# Crystals of space group Pmm2: volume per atom and density of states near the Fermi level

For 11 crystals of space group Pmm2, the volume per atom and density of states near the Fermi level were calculated with r2SCAN using VASP, and the results are collected in the table below. Of the quantities tabulated, only the mean atomic mass is obtained from the formula rather than calculated.

```
crystal     volume per atom (Å³)  DOS within 0.2 eV of the Fermi level (states/eV per atom)  mean atomic mass (u)
Cu4Ag3Pt                  14.191                                                      0.233                    97
GeSnPb3C3                 20.723                                                      0.155                   106
ZrTi2NiSi4                14.946                                                      0.611                    45
Ni6Ag2BiSb                15.435                                                      0.710                    90
Zr2TiTaSi4                16.877                                                      0.413                    65
ZrTiW2Si4                 15.600                                                      0.415                    77
LiNb2AlO6                 11.532                                                      0.342                    32
Ge5Pb3                    29.387                                                      0.166                   123
YHf2Nb                    23.102                                                      0.861                   135
MnFeCo2Ni4                11.079                                                      0.640                    58
TaWAs2                    16.777                                                      0.397                   129
```

At 29.387 Å³, the volume per atom of Ge5Pb3 exceeds that of every other entry, and at 11.079 Å³, the volume per atom of MnFeCo2Ni4 is below all the rest. Taken as a whole, the table suggests that a higher mean atomic mass usually accompanies a larger volume per atom. One departure from the trend involves Zr2TiTaSi4 and Cu4Ag3Pt. The volume per atom is 16.877 Å³ for Zr2TiTaSi4 and 14.191 Å³ for Cu4Ag3Pt, whereas the mean atomic mass is 65 u and 97 u respectively, so the mean atomic mass of Zr2TiTaSi4 is lower despite its larger volume per atom. Splitting the table, the 3 entries that contain nickel average 13.820 Å³ in volume per atom, compared with 18.524 Å³ for the others.